What follows is a table of 15 crystals of space group P3m1 that contain phosphorus with their effective hole mass and Debye temperature. None of the values is measured. All were calculated at the PBEsol level using VASP 6.6.1.

| crystal | hole mass (mₑ) | elastic Debye temperature (K) |
|---|---|---|
| B8P7N | 0.368 | 1105.18 |
| B3P2N | 0.308 | 1086.48 |
| AlBPN | 0.392 | 904.00 |
| GaBPN | 0.392 | 752.08 |
| AlGaBP3 | 0.274 | 553.33 |
| Al2BSbP2 | 0.271 | 477.76 |
| GaBSbP | 0.234 | 440.99 |
| CaMg2AsP | 0.291 | 436.44 |
| Mg3AsP | 0.233 | 368.33 |
| Al3SbAsP | 0.244 | 367.53 |
| Ga2InAsP2 | 0.121 | 342.84 |
| AlGaTlP3 | 0.148 | 334.55 |
| Ga3In3AsP5 | 0.137 | 333.68 |
| Al6Sb3As2P | 0.257 | 332.14 |
| LuZnAgP2 | 0.162 | 311.46 |

No crystal in the table exceeds B8P7N in Debye temperature, which reaches 1105.18 K there, and none falls below LuZnAgP2, at 311.46 K. There is a tendency here: where the effective hole mass is larger, the Debye temperature is mostly higher as well. Al6Sb3As2P does not fit this tendency: its effective hole mass is larger than that of Mg3AsP (0.257 mₑ against 0.233 mₑ), yet its Debye temperature is lower (332.14 K against 368.33 K). LuZnAgP2 and Ga2InAsP2 also fail to follow the pattern. The values 0.162 mₑ and 0.121 mₑ give LuZnAgP2 the larger effective hole mass, but LuZnAgP2 reaches a Debye temperature of 311.46 K, which is lower than the 342.84 K of Ga2InAsP2. Averaged over the 4 crystals that contain nitrogen, the Debye temperature comes to 961.94 K. For the remaining crystals the mean is 390.82 K.